**Table of formation energies for crystals that contain molybdenum**

This log entry collects the formation energies of 8 crystals that contain molybdenum, calculated at the rev-vdW-DF2 level in Quantum ESPRESSO. Unlike the other columns, the mean atomic mass was not obtained from the calculations. It follows from the formula.

```
crystal      structure  formation energy (eV/atom)  mean atomic mass (u)
ReMo3Se3S5          Pm                      -0.745                  72.6
HfMoSnSe6         P3m1                      -0.635                  96.3
Ta4MoN4Cl4        P3m1                      -0.619                  78.3
W3MoTe3S5           Pm                      -0.616                  99.2
Mo3SnSe8         P-6m2                      -0.464                  86.5
WMoTe2SeS         P3m1                      -0.413                 107.7
WMoTe3S          P-3m1                      -0.294                 115.8
W2Mo2Te6SeS         Cm                      -0.256                 119.7
```

Looking down the formation energy column, the values run from -0.745 eV/atom for ReMo3Se3S5 to -0.256 eV/atom for W2Mo2Te6SeS. As a rule, though with exceptions, the formation energy is higher in crystals whose mean atomic mass is higher. Compared with Ta4MoN4Cl4, HfMoSnSe6 has a higher mean atomic mass, 96.3 u against 78.3 u, and nevertheless a lower formation energy, -0.635 eV/atom against -0.619 eV/atom. Those that contain tellurium, 4 in number, average a formation energy of -0.395 eV/atom. For the other crystals the mean is -0.616 eV/atom.